The table lists effective hole mass and band gap for 9 crystals of space group R3m. All values were calculated with r2SCAN in the unnamed code.

```
crystal,hole mass (mₑ),band gap (eV)
AlGa3InAs5,0.1,0.53
AlGa4P4N,0.3,0.60
CaAl4As4Se,0.4,1.61
CuSiAsS,0.4,0.39
Al4P3N,0.4,0.87
Y2ScAlN4,0.4,0.64
ZrTiPb2O6,0.7,3.00
ZrHf2TiO8,0.7,2.33
CsLiTaNbO6,1.8,3.25
```

No crystal in the table exceeds CsLiTaNbO6 in band gap, at 3.25 eV. None falls below CuSiAsS, at 0.39 eV. Sort the rows by effective hole mass, and the band gap mostly rises along with it. One exception is CuSiAsS. Its effective hole mass is larger than that of AlGa4P4N, 0.4 mₑ against 0.3 mₑ. Yet its band gap is smaller, 0.39 eV against 0.60 eV. A calculation like this says nothing about synthesis. Some of these crystals exist only on paper.